The table below lists the change in volume per atom and distance to the site's neighbours of 11 point defects in crystals that contain tellurium, all calculated with SevenNet-l3i5 in SevenNet.

```
crystal     crystal structure                                                               defect  change in volume (%)  mean distance to neighbours (Å)
MgHgTeSe                  R3m                                           In-doped, cell of 28 atoms                  0.48                           2.7174
GaAgTe2                 I-42d                                           Pb-doped, cell of 32 atoms                  2.55                           3.0187
Ga2TeS2                I4_1md                                           Sn-doped, cell of 30 atoms                  1.72                           2.6194
LaTe                rock salt                                           Cl-doped, cell of 32 atoms                 -1.59                           3.0919
Cd3TeS2                Cmc2_1                                            I-doped, cell of 36 atoms                  0.31                           3.0317
Cd5TeSe2S2              I-4m2                                                               20% Ga                 -2.25                           2.6463
Mg4Te3S                  P3m1                                           Cl-doped, cell of 32 atoms                 -1.24                           2.8968
PdPtTe2                P2_1/m                                                               25% Ag                  1.58                           2.8105
KLiTe                  P4/nmm  Ni-doped, +1.5% biaxial strain in the (001) plane, cell of 24 atoms                 -0.66                           2.7468
InTe                   I4/mcm                                                               25% Br                  3.11                           2.8171
TeSO6                     R-3                                           Nb-doped, cell of 32 atoms                  2.17                           2.0050
```

If you sort the crystals by distance to the site's neighbours, the change in volume per atom jumps around without any clear trend. The distance to the site's neighbours ranges from 2.0050 Å for Nb-doped TeSO6 up to 3.0919 Å for Cl-doped LaTe. The distance to the site's neighbours is almost identical for Sn-doped Ga2TeS2 and Cd5TeSe2S2 with 20% Ga, at 2.6194 Å and 2.6463 Å. Their change in volume per atom is not: 1.72 % for Sn-doped Ga2TeS2 and -2.25 % for Cd5TeSe2S2 with 20% Ga.